## Poisson's ratio and bulk modulus across a set of crystals that contain calcium

In the following table, 6 crystals that contain calcium are compared by their Poisson's ratio and bulk modulus. These values come from calculations with PET-OMAD-S in UPET.

| crystal | structure | Poisson's ratio | bulk modulus (GPa) |
|---|---|---|---|
| Sr2CaTe3 | P-3m1 | 0.246 | 36.4 |
| NaCaI3 | Pnma | 0.271 | 8.5 |
| CaCdO2 | P4/mmm | 0.279 | 122.8 |
| Ca2YInTe5 | P2_1 | 0.306 | 35.1 |
| CaCu2Pt3 | Cmmm | 0.316 | 145.3 |
| Ca3Bi2 | P-3m1 | 0.317 | 31.8 |

The bulk modulus and the Poisson's ratio do not seem to be related in any clear way for these crystals.